For this part of the work we calculated the formation energies of 12 crystals of space group Pmm2, using PBEsol as implemented in VASP, and the results are collected in the table below. The mean atomic mass depends only on the formula, so it is not an outcome of the calculations.

```
crystal       mean atomic mass (u)  formation energy (eV/atom)
Pd8SiGe3                      91.4                      -0.471
LiTi2AlO6                     22.6                      -2.759
Na2Ag8Te3Se3                  95.5                      -0.198
Hf2TiGeO8                     50.5                      -2.899
Zn5Cd3                        83.0                       0.096
GaIn2AuP4                     77.5                      -0.079
Al5Sb3Te3                     80.3                      -0.219
Ti4V3MoN4                     41.4                      -1.165
Na4Cr4As3P                    46.3                      -0.223
Cd4TeS3                       84.2                      -0.536
Ca12SiGe3O4                   39.5                      -1.613
Ag3Hg3Sn2                    145.3                       0.043
```

The formation energy ranges from -2.899 eV/atom for Hf2TiGeO8 up to 0.096 eV/atom for Zn5Cd3. The table suggests that a higher mean atomic mass goes, more often than not, with a higher formation energy. The comparison between Pd8SiGe3 and GaIn2AuP4 runs the other way. Although the mean atomic mass of Pd8SiGe3 is higher, at 91.4 u against 77.5 u, its formation energy is lower, at -0.471 eV/atom against -0.079 eV/atom. The 3 crystals that contain oxygen have a mean formation energy of -2.424 eV/atom, against -0.306 eV/atom for the remaining ones.